**Crystals of space group P4/mmm that contain nitrogen, calculated elastic constant C44 and transverse speed of sound**

The elastic constant C44 and transverse speed of sound given here for 14 crystals of space group P4/mmm that contain nitrogen come from PET-OMAD-S calculations in UPET. Mean atomic mass is derived from composition and is not a calculated result.

| crystal | C44 (GPa) | mean atomic mass (u) | transverse speed of sound (km/s) |
|---|---|---|---|
| TiAlN2 | 163 | 26 | 6.2 |
| CaMg2PN | 56 | 27 | 4.9 |
| Sc2AlGaN4 | 165 | 30 | 5.7 |
| Ti4CN3 | 145 | 31 | 5.7 |
| ZrTiCN | 128 | 41 | 5.1 |
| TiNbCN | 119 | 42 | 4.8 |
| ScInN2 | 118 | 47 | 4.2 |
| ZrMoN2 | 83 | 54 | 3.9 |
| Nb2SiN | 51 | 57 | 3.5 |
| HfNb2N3 | 107 | 68 | 3.8 |
| HfNbCN | 120 | 74 | 3.8 |
| TaNbCN | 107 | 75 | 3.6 |
| HfMoN2 | 95 | 76 | 3.4 |
| Hf2SN | 51 | 101 | 2.7 |

Where the transverse speed of sound is higher, the mean atomic mass is mostly lower. The tendency fails for Ti4CN3 compared with CaMg2PN: transverse speed of sound 5.7 km/s against 4.9 km/s, yet mean atomic mass 31 u against 27 u, so its mean atomic mass is higher despite its higher transverse speed of sound.

HfNbCN is also an exception: its transverse speed of sound is higher than that of Nb2SiN (3.8 km/s against 3.5 km/s), yet its mean atomic mass, 74 u, is higher than the 57 u of Nb2SiN. TiAlN2 has the highest transverse speed of sound in the table (6.2 km/s), Hf2SN the lowest transverse speed of sound (2.7 km/s). Of the crystals, 4 contain titanium. Their mean transverse speed of sound is 5.5 km/s, against 4.0 km/s for the rest.